We use the unnamed code with rVV10 to calculate the mean nearest-neighbour distances of 13 crystals that contain titanium. The table shows the results. Unlike the other columns, the mean atomic mass is not a calculated result but follows from the formula.

```
crystal              mean nearest-neighbour distance (Å)  mean atomic mass (u)
Zr4Ti4Ag3Hg (I4mm)                                 2.891                    90
TiZnTe4 (P2/m)                                     2.778                   104
HfTiGe2Te8 (Cm)                                    2.772                   116
TiSnSe4 (P2/m)                                     2.637                    80
HfTi2Se6 (P-31m)                                   2.610                    83
TiSe2 (P-3m1)                                      2.583                    69
Hf3TiSe3S5 (P3m1)                                  2.573                    82
TiMo2Sn2S10 (P-3m1)                                2.514                    53
HfTiS4 (P-3m1)                                     2.510                    59
TiSnPb2S6 (Pm)                                     2.491                    77
TiS2 (R3m)                                         2.462                    37
TiS5 (Cmcm)                                        2.285                    35
Sr2HfTiO6 (Amm2)                                   2.092                    50
```

Most crystals follow one pattern here: the larger the mean nearest-neighbour distance, the higher the mean atomic mass. The trend breaks for Zr4Ti4Ag3Hg and HfTiGe2Te8. Although the mean nearest-neighbour distance of Zr4Ti4Ag3Hg is larger (2.891 Å, compared with 2.772 Å for HfTiGe2Te8), the mean atomic mass of Zr4Ti4Ag3Hg is lower (90 u, compared with 116 u). With a mean nearest-neighbour distance of 2.491 Å for TiSnPb2S6 and 2.462 Å for TiS2, the two crystals are almost equal in this respect, yet the mean atomic mass is 77 u for TiSnPb2S6 and 37 u for TiS2. The largest mean nearest-neighbour distance we find is that of Zr4Ti4Ag3Hg, 2.891 Å, and the smallest mean nearest-neighbour distance is that of Sr2HfTiO6, 2.092 Å.